Crystals of space group Pm that contain oxygen: calculated band gaps

Calculated values only: band gaps of 7 crystals of space group Pm that contain oxygen, obtained with VASP 6.6.1 at the revTPSS level. The crystal structures were relaxed beforehand with PBE. Unlike the other columns, the mean atomic mass needs no calculation, only the formula.

```
crystal	mean atomic mass (u)	band gap (eV)
BaSrTi2O6	42	2.23
Si2GeSnO8	31	2.16
Al2In2CdHgO8	52	0.48
HfTi2VO8	38	0.42
HfTiV2O8	38	0.32
TiTaV2O8	38	0.00
HfTi2NbO8	41	0.00
```

Within this set, the band gap cannot be read off from the mean atomic mass.